For 20 point defects in crystals that contain molybdenum, the table gives the change in volume per atom and distance to the site's neighbours as calculated with PET-OMat-S in UPET.

```
crystal      crystal structure                      defect  change in volume (%)  mean distance to neighbours (Å)
MoSiC2                  P6_3mc   P-doped, cell of 32 atoms                  2.87                           2.3452
ZrHfWMo3                   R3m  Re-doped, cell of 24 atoms                 -0.21                           2.6831
TaMoN2                   P-3m1                     5.56% C                  0.41                           2.2026
HfMo2              cubic Laves  Nb-doped, cell of 24 atoms                 -0.52                           3.1575
Hf2WMoO10                   Cm  Nb-doped, cell of 28 atoms                  0.28                           2.0359
Ta3Al2Mo3C4               P3m1                    16.7% Si                 -0.74                           2.9258
Nb2AlMo2C3            P6_3/mmc                     4.17% P                  1.28                           2.3602
Al5Mo                     R-3c  Zn-doped, cell of 36 atoms                 -0.05                           2.7952
Li2HfMoO6                   R3   W-doped, cell of 40 atoms                  0.30                           1.9513
Sr2NiMoO6                 I4/m                     8.33% N                  0.14                           1.8896
Ti3Al8Mo                  Imm2                    12.5% Ga                 -0.27                           2.8242
Na2MoO4                 spinel  Li-doped, cell of 28 atoms                 -2.55                           2.3120
CrMo3N4                  P-3m1   V-doped, cell of 32 atoms                  0.04                           2.1012
WMoSi3Ge                  P4mm  In-doped, cell of 24 atoms                  2.15                           2.7586
Ta3Mo3Si2C4              P-3m1                     11.1% V                 -0.58                           2.0736
Mo                         bcc                    3.12% Ta                  0.43                           2.7634
AlMo6Si                   Pm-3  Ge-doped, cell of 32 atoms                  0.42                           2.7763
WMo2                      C2/m  Nb-doped, cell of 36 atoms                  0.39                           2.7655
TiV2MoO10                 P4mm   N-doped, cell of 28 atoms                 -3.34                           1.9084
Ta2W3Mo2                  Fmm2                    16.7% Nb                  0.83                           2.7851
```

- Across these crystals, distance to the site's neighbours and change in volume per atom do not follow each other in any clear way.
- The distance to the site's neighbours ranges from 1.8896 Å for Sr2NiMoO6 with 8.33% N to 3.1575 Å for Nb-doped HfMo2.
- Mean distance to the site's neighbours: 2.0194 Å for the 5 crystals that contain oxygen, 2.6212 Å for the others.
- The distance to the site's neighbours of Sr2NiMoO6 with 8.33% N and of N-doped TiV2MoO10 is almost equal, 1.8896 Å and 1.9084 Å, yet the change in volume per atom differs clearly, 0.14 % against -3.34 %.